Films with (100) faces: calculated surface energy and mean nearest-neighbour distance

Each row of the table below is one of 9 films with (100) faces. The columns give the surface energy and mean nearest-neighbour distance, which we calculated with PET-MAD-S 1.6 in UPET.

```
crystal          crystal structure    film  surface energy (J/m²)  mean nearest-neighbour distance (Å)
Ba3Ge2(100)               P4_32_12   9.4 Å                    0.6                               3.0187
Sr2LaTaAs4(100)               C2/m   7.1 Å                    1.3                               2.7775
GaIn4Sb5(100)                 Imm2   4.6 Å                    0.4                               2.7261
Cu3Sn(100)                    Pmmn   4.3 Å                    1.0                               2.5791
Al5As4P(100)                 I-4m2   8.0 Å                    0.9                               2.4048
PtIrSi2(100)                Pmn2_1   5.3 Å                    2.0                               2.3456
OsS2(100)                     Pnnm  13.5 Å                    2.1                               2.2651
YSc2InN4(100)               I4/mmm   9.3 Å                    1.1                               2.2306
Sc3Al2N5(100)                 C2/m  13.9 Å                    2.1                               2.0232
```

Looking down the mean nearest-neighbour distance column, we found the largest value for Ba3Ge2(100) (3.0187 Å) and the smallest for Sc3Al2N5(100) (2.0232 Å). The mean nearest-neighbour distance and the surface energy tended to move in opposite directions. Crystals whose mean nearest-neighbour distance was larger mostly had a surface energy that was lower. The trend breaks for Sr2LaTaAs4(100) and Al5As4P(100). Although the mean nearest-neighbour distance of Sr2LaTaAs4(100) is larger (2.7775 Å, compared with 2.4048 Å for Al5As4P(100)), the surface energy of Sr2LaTaAs4(100) is higher (1.3 J/m², compared with 0.9 J/m²). A close look at OsS2(100) and YSc2InN4(100) was useful. Their mean nearest-neighbour distance was almost equal, 2.2651 Å and 2.2306 Å, yet the surface energy was 2.1 J/m² for OsS2(100) and 1.1 J/m² for YSc2InN4(100).